Calculated values of band gaps for 14 crystals that contain oxygen follow. Method: LDA. Program: GPAW 26.7.0. Geometries come from an earlier relaxation with PBEsol. Mean atomic mass: from the formula, not computed.

| crystal | structure | band gap (eV) | mean atomic mass (u) |
|---|---|---|---|
| SiGeO4 | P2_1 | 4.07 | 27.45 |
| BaHf2SnO6 | P4/mmm | 3.16 | 70.90 |
| VInO4 | Cmcm | 3.03 | 38.29 |
| Zr2HfTiO8 | Pm | 3.02 | 44.73 |
| LaAgO2 | R-3m | 2.93 | 69.69 |
| Ba2ZrHf2TiPb2O12 | Fmmm | 2.73 | 68.86 |
| AlGa2InO6 | R3 | 2.65 | 37.72 |
| Nb2O5 | Pmmn | 2.13 | 37.97 |
| Cd2As2O7 | C2/m | 1.48 | 44.24 |
| TaSbO5 | Pm | 1.23 | 54.67 |
| LiCoO2 | R-3m | 0.91 | 24.47 |
| NbAlPb2O6 | P4/mmm | 0.79 | 63.03 |
| Nb3VO8 | C222 | 0.00 | 38.14 |
| Sr2TiTaO6 | P4/mmm | 0.00 | 50.01 |

No clear relation between the band gap and the mean atomic mass is seen in this table. Of the listed crystals, 3 contain niobium. Their mean band gap is 0.97 eV, against 2.29 eV for the remainder.